# Point defects in crystals that contain aluminium and their calculated maximum gap near the Fermi level, change in volume per atom and distance to the site's neighbours

For 19 point defects in crystals that contain aluminium the table gives maximum gap near the Fermi level, change in volume per atom and distance to the site's neighbours. The numbers were calculated with PBEsol, run in VASP.

| crystal | crystal structure | defect | max. gap near the Fermi level (eV) | change in volume (%) | mean distance to neighbours (Å) |
|---|---|---|---|---|---|
| AlGaInAs3 | P3m1 | S-doped, cell of 24 atoms | 0.28 | 0.128 | 2.5706 |
| Al2Se3 | Cc | 5.56% Sb | 0.55 | 0.940 | 2.5878 |
| Al2SbAs | Pmn2_1 | P-doped, cell of 32 atoms | 0.69 | -0.729 | 2.4104 |
| AlGa3In2N6 | P3m1 | 8.33% Cd | 0.72 | 1.376 | 2.1805 |
| Al2Ga4AsP5 | Cm | 25% Sn | 0.73 | 5.088 | 2.5707 |
| Al2AsP | R3m | Ge-doped, −1.2% biaxial strain in the (0001) plane, cell of 28 atoms | 1.05 | 0.366 | 2.4312 |
| Al2Ga3As2P3 | Cm | 25% Mg | 1.12 | 1.323 | 2.5346 |
| Al3Ga2As3P2 | Cm | 16.7% Si | 1.21 | -0.831 | 2.3669 |
| Al2O3 | R-3c | 16.7% P | 1.26 | 22.430 | 2.3686 |
| GaAlP2 | Pm | 12.5% Zn | 1.34 | -0.369 | 2.3447 |
| Al6AsP5 | Cm | S-doped, cell of 36 atoms | 1.37 | -0.565 | 2.4321 |
| Na2LiAlH6 | Fm-3m | Zn-doped, cell of 40 atoms | 1.61 | 2.548 | 1.8727 |
| AlGaO3 | R32 | 12.5% Co | 1.66 | -0.921 | 1.9343 |
| AlCuO2 | P6_3/mmc | Mg-doped, −1% biaxial strain in the (0001) plane, cell of 32 atoms | 2.02 | -0.176 | 1.9805 |
| GaAl3N4 | P3m1 | Zn-doped, cell of 32 atoms | 3.07 | 0.219 | 1.9884 |
| MgZnAl4O8 | F-43m | 12.5% N | 3.29 | 1.821 | 1.9551 |
| AlBN2 | P3m1 | Mg-doped, −2% biaxial strain in the (0001) plane, cell of 32 atoms | 3.43 | 1.244 | 1.9205 |
| ScAl3O6 | R3 | Ti-doped, cell of 40 atoms | 4.01 | -0.408 | 2.0582 |
| Al2SiO5 | Pnnm | Ga-doped, cell of 32 atoms | 4.60 | 1.117 | 2.0000 |

A larger maximum gap near the Fermi level usually comes with a smaller distance to the site's neighbours here, with some exceptions. S-doped Al6AsP5 breaks this: its maximum gap near the Fermi level is larger than that of AlGa3In2N6 with 8.33% Cd, 1.37 eV against 0.72 eV, yet its distance to the site's neighbours is larger, 2.4321 Å against 2.1805 Å.